## Minimum direct gap and electron affinity of sheets that contain tellurium from calculation

For 13 sheets that contain tellurium, we calculated the minimum direct gap and electron affinity with LDA, using VASP 6.6.1. The results are given below. All structures used here were relaxed beforehand with PBE+D3(BJ).

```
crystal,form,minimum direct gap (eV),electron affinity (eV)
GaInTeSe,2 layers,0.848,4.631
Ga2Te2ICl,4 layers,1.399,4.434
GaSbTeSe2,2 layers,0.414,4.992
As2Te3,4 layers,0.479,4.546
WMoTe4,single layer,1.173,3.869
CuTe2Cl,single layer,1.061,4.420
Bi2Sb2Te3Se3,single layer,0.727,5.055
BiSb3Te6,2 layers,0.410,4.636
WTeSe,single layer,1.390,3.688
ScSbTe3,3 layers,0.618,5.158
MoTeSe,single layer,1.332,3.924
Bi4Te5Se,2 layers,0.514,4.841
BiSbTe3,2 layers,0.453,4.653
```

The electron affinity is largest for ScSbTe3 (5.158 eV) and smallest for WTeSe (3.688 eV). Where the electron affinity is larger, the minimum direct gap is usually smaller. Compared with BiSb3Te6, ScSbTe3 has a larger electron affinity (5.158 eV against 4.636 eV) but a larger minimum direct gap (0.618 eV against 0.410 eV), contrary to the trend. For the 5 crystals that contain antimony, the mean electron affinity is 4.899 eV. The remaining crystals average 4.294 eV. The electron affinity of GaInTeSe (4.631 eV) is close to that of BiSb3Te6 (4.636 eV), whereas their minimum direct gap differs clearly, 0.848 eV compared with 0.410 eV.